## Calculated heat capacity at 300 K, elastic constant C44 and lattice parameter a of crystals with the cubic Laves structure

Here we compare 9 crystals with the cubic Laves structure by their heat capacity at 300 K, elastic constant C44 and lattice parameter a. The values are not measured but calculated, with PET-OMAD-S in UPET 0.3.1.

| crystal | isobaric heat capacity at 300 K (J/(K·mol of atoms)) | C44 (GPa) | a (Å) |
|---|---|---|---|
| NaZn2 | 25.70 | 24 | 7.54 |
| ZrW2 | 23.89 | 80 | 7.58 |
| CaPd2 | 24.44 | 50 | 7.61 |
| HfW2 | 24.06 | 89 | 7.55 |
| SrPd2 | 24.64 | 43 | 7.78 |
| LaNi2 | 24.75 | 35 | 7.23 |
| YNi2 | 24.27 | 62 | 7.07 |
| LuNi2 | 24.18 | 68 | 6.98 |
| BaPd2 | 24.95 | 36 | 7.93 |

Of all the crystals listed, HfW2 has the highest elastic constant C44 (89 GPa) and NaZn2 the lowest (24 GPa). As a rule, though not always, the crystals whose heat capacity at 300 K is higher are those whose elastic constant C44 is lower.

The tendency has exceptions. One is HfW2, which has a higher heat capacity at 300 K than ZrW2 (24.06 J/(K·mol of atoms) against 23.89 J/(K·mol of atoms)) but an elastic constant C44 of 89 GPa, higher than the 80 GPa of ZrW2. In the series CaPd2 50 GPa, SrPd2 43 GPa, BaPd2 36 GPa, only one element changes, moving down its group, and the elastic constant C44 falls at each step.